Calculations with PBE in VASP 6.6.1 gave the density and volume per atom of the 10 crystals of two elements listed here. The column of mean atomic masses was obtained from the formulas, not from the calculations.

```
crystal,mean atomic mass (u),density (g/cm³),volume per atom (Å³)
Sb3C (ReO3 type),94.3,5.59,28.03
AlAs2 (I4/mmm),58.9,4.65,21.04
CuMo (P4/mmm),79.7,9.51,13.92
LiSi2 (I4/mmm),21.0,2.35,14.87
Zn2Ga (I4/mmm),66.8,6.60,16.81
Ti2C (Pnnm),35.9,4.50,13.24
HfB2 (P4_2/nmc),66.7,9.47,11.70
Zr3Sb2 (Pm-3m),103.4,5.82,29.49
ZrSi2 (cubic Laves),49.1,5.25,15.54
AlRu4 (P6/mmm),86.3,6.56,21.82
```

Zr3Sb2 showed the largest volume per atom in the table (29.49 Å³), while the smallest volume per atom, 11.70 Å³, was found for HfB2. A higher mean atomic mass mostly went together with a larger volume per atom. An exception was CuMo: its mean atomic mass of 79.7 u was higher than the 58.9 u of AlAs2, yet its volume per atom, 13.92 Å³, was smaller than that of AlAs2, 21.04 Å³.